Calculations with HSE06 in VASP gave the minimum direct gaps shown here. The table contains 13 crystals of space group R3m. The structures used here come from an earlier relaxation with PBEsol. The mean atomic mass was taken from the formula, not from the calculations.

| crystal | minimum direct gap (eV) | mean atomic mass (u) |
|---|---|---|
| SrZrO3 | 5.523 | 45 |
| BaSrHf2O6 | 5.233 | 68 |
| MgScGaO4 | 4.995 | 29 |
| LiScTe2 | 2.688 | 77 |
| B2SbAs | 2.204 | 55 |
| Zn3Pb2SeS4 | 1.579 | 82 |
| Pb2TeSe | 1.546 | 155 |
| CuAuI2 | 1.511 | 129 |
| ZnPbSeS | 1.238 | 96 |
| ZnHgSe2 | 0.806 | 106 |
| GaInSbP | 0.755 | 84 |
| Ge2TeS | 0.553 | 76 |
| Hg4PbTe4Se | 0.219 | 160 |

SrZrO3 has the largest minimum direct gap, with 5.523 eV. Hg4PbTe4Se has the smallest, with 0.219 eV. As a rule, a larger minimum direct gap comes with a lower mean atomic mass. The trend is clear but not strict. Pb2TeSe and Ge2TeS form an exception. The minimum direct gap of Pb2TeSe is 1.546 eV, against 0.553 eV for Ge2TeS. The mean atomic mass of Pb2TeSe is 155 u, which is higher than the 76 u of Ge2TeS. Among the crystals, 3 contain oxygen. Their mean minimum direct gap is 5.250 eV, against 1.310 eV for the rest.